Defect formation energy and density of states near the Fermi level of point defects in crystals that contain yttrium

The table lists the defect formation energy and density of states near the Fermi level of 10 point defects in crystals that contain yttrium. The values were calculated with r2SCAN in GPAW.

\begin{tabular}{lrrrr}
\hline
crystal & crystal structure & defect & defect formation energy (eV) & DOS within 0.4 eV of the Fermi level (states/eV per atom) \\
\hline
YGa2 & P6/mmm & Ga-on-Y antisite, cell of 24 atoms & 1.671 & 0.39 \\
YCI & – & I vacancy, sheet, cell of 23 atoms & 2.975 & 0.27 \\
YB2 & P6/mmm & O interstitial, cell of 25 atoms & -2.277 & 0.25 \\
SrYPb6 & Fm-3m & Sr-on-Pb antisite, cell of 32 atoms & -0.346 & 0.43 \\
Y3InP4 & Pm-3m & P vacancy (next to 6 Y), cell of 31 atoms & 3.414 & 0.20 \\
YTiGe & P4/nmm & Y interstitial, cell of 25 atoms & 4.051 & 0.81 \\
YRu2Si2 & I4/mmm & Ru interstitial, cell of 26 atoms & 2.895 & 0.47 \\
YAuPb & half-Heusler & Au vacancy, cell of 23 atoms & 1.617 & 0.18 \\
YAl3 & P6\_3/mmc & Al interstitial, cell of 25 atoms & 3.972 & 0.27 \\
YAg & CsCl type & Y vacancy, cell of 31 atoms & 1.442 & 0.70 \\
\hline
\end{tabular}

Of the crystals in the table, the Y interstitial in YTiGe has the highest defect formation energy, at 4.051 eV. The O interstitial in YB2 has the lowest, at -2.277 eV. Knowing the defect formation energy of a crystal in this table says little about its density of states near the Fermi level. With a defect formation energy of 4.051 eV, the Y interstitial in YTiGe is close to the Al interstitial in YAl3 at 3.972 eV. Yet the density of states near the Fermi level of the Y interstitial in YTiGe is 0.81 states/eV per atom, against 0.27 states/eV per atom for the Al interstitial in YAl3. The defects are neutral. Their energies are for atoms exchanged with the pure elements.